For 16 crystals that contain oxygen I calculated the longitudinal speed of sound, minimum direct gap and transverse speed of sound with PBE, using CP2K. The results are in the table. Unlike the other columns, the mean atomic mass came from the formula alone.

```
crystal           structure  longitudinal speed of sound (km/s)  minimum direct gap (eV)  transverse speed of sound (km/s)  mean atomic mass (u)
Al2O3                   R-3                               9.834                      5.7                               5.9                 20.39
ZrO2               fluorite                               8.023                      3.8                               4.4                 41.07
BaZrO3     cubic perovskite                               6.705                      3.4                               3.9                 55.31
ZnSiO3                 Pnma                               8.788                      3.4                               5.0                 28.29
Lu2O3                   R-3                               4.986                      3.9                               2.9                 79.59
ScAlO3                  R32                               9.294                      4.4                               5.1                 23.99
ZrSnO3     cubic perovskite                               6.632                      1.7                               3.6                 51.59
WPbO4              I4_1/amd                               3.436                      3.8                               1.5                 75.84
LaAlO3                 R-3c                               7.231                      4.0                               4.3                 42.78
SiSn3O8                 R-3                               7.045                      0.7                               3.9                 42.68
K2TaNbO6              Fm-3m                               7.720                      1.7                               4.6                 44.80
BaSrSO                  R3m                               4.324                      2.6                               2.3                 68.25
Cd2WMoO8                 P2                               4.505                      2.5                               1.8                 52.72
TiSi2SnO8              Immm                               8.899                      1.8                               5.1                 29.23
Zr2N2O               I4/mmm                               6.918                      1.9                               3.1                 45.29
SrAs2O6               P-31m                               6.192                      3.2                               3.5                 37.05
```

Crystals with a higher longitudinal speed of sound mostly had a higher transverse speed of sound as well. One exception was Zr2N2O: its longitudinal speed of sound was higher than that of ZrSnO3 (6.918 km/s against 6.632 km/s), yet its transverse speed of sound was lower (3.1 km/s against 3.6 km/s). Averaged over the 3 crystals that contain aluminium, the longitudinal speed of sound was 8.786 km/s. For the others the mean was 6.475 km/s.